Lattice parameter a, density and formation energy in crystals of space group Immm that contain tin from calculations

For 8 crystals of space group Immm that contain tin, the lattice parameter a, density and formation energy were calculated with PET-MAD-S 1.6. The calculations were done in UPET 0.3.1. The table shows the results.

```
crystal      a (Å)  density (g/cm³)  formation energy (eV/atom)
CuAgAu2Sn2  3.9221            11.52                      −0.022
Hg2SnS3     3.9954             7.75                      −0.227
Mg6SiSn2    4.6726             3.15                      −0.233
Ge2SnS3     3.9178             4.62                      −0.241
Sn5SeS4     4.1493             5.26                      −0.420
SnPb2S3     4.1958             6.66                      −0.609
La3Ag4Sn4   4.7550             7.90                      −0.639
La3Au4Sn4   4.7580            10.08                      −0.787
```

The highest formation energy in the table belongs to CuAgAu2Sn2 (−0.022 eV/atom). The lowest formation energy belongs to La3Au4Sn4 (−0.787 eV/atom). Crystals with a higher formation energy tend to have a smaller lattice parameter a. This is a general trend and not a strict rule. The trend does not hold for Hg2SnS3 and Ge2SnS3. Hg2SnS3 has a formation energy of −0.227 eV/atom, while Ge2SnS3 has −0.241 eV/atom. However, Hg2SnS3 has a lattice parameter a of 3.9954 Å, which is larger than the 3.9178 Å of Ge2SnS3.